Phosphorus-doped crystals: change in volume per atom, density of states near the Fermi level and substitution energy

We ran PBEsol calculations in the unnamed plane-wave code for 8 phosphorus-doped crystals and report their change in volume per atom, density of states near the Fermi level and substitution energy in the following table.

```
crystal    crystal structure                     defect  change in volume (%)  DOS within 0.4 eV of the Fermi level (states/eV per atom)  substitution energy (eV)
PaSO            half-Heusler  P-doped, cell of 24 atoms                   0.4                                                       1.48                     1.453
Ti5Se4                  I4/m  P-doped, cell of 27 atoms                  -0.2                                                       0.78                     0.299
La2SeS                P4/mmm  P-doped, cell of 32 atoms                   0.6                                                       0.56                     1.050
NbB                     Cmcm  P-doped, cell of 28 atoms                   1.8                                                       0.29                     0.543
Cu2GeS3                 Imm2  P-doped, cell of 30 atoms                   0.1                                                       0.21                     0.974
Si3Sn2                  R-3m  P-doped, cell of 30 atoms                  -2.0                                                       0.17                    -0.400
Ge3Sn5                 P-43m  P-doped, cell of 32 atoms                   0.1                                                       0.14                     0.249
Si3Ge3Sn2                 Cm  P-doped, cell of 32 atoms                  -0.4                                                       0.13                     0.303
```

The highest substitution energy belongs to P-doped PaSO, at 1.453 eV. The lowest belongs to P-doped Si3Sn2, at -0.400 eV. As a rule, the change in volume per atom tends to be larger where the substitution energy is higher. An example that does not fit is P-doped PaSO, whose substitution energy (1.453 eV) is higher than that of P-doped NbB (0.543 eV), although its change in volume per atom (0.4 %) is smaller than that of P-doped NbB (1.8 %). The mean substitution energy is 1.159 eV among the 3 crystals that contain sulfur and 0.199 eV among all others.

Keep in mind that these are neutral defects, and that their energies assume atoms are exchanged with the pure elements.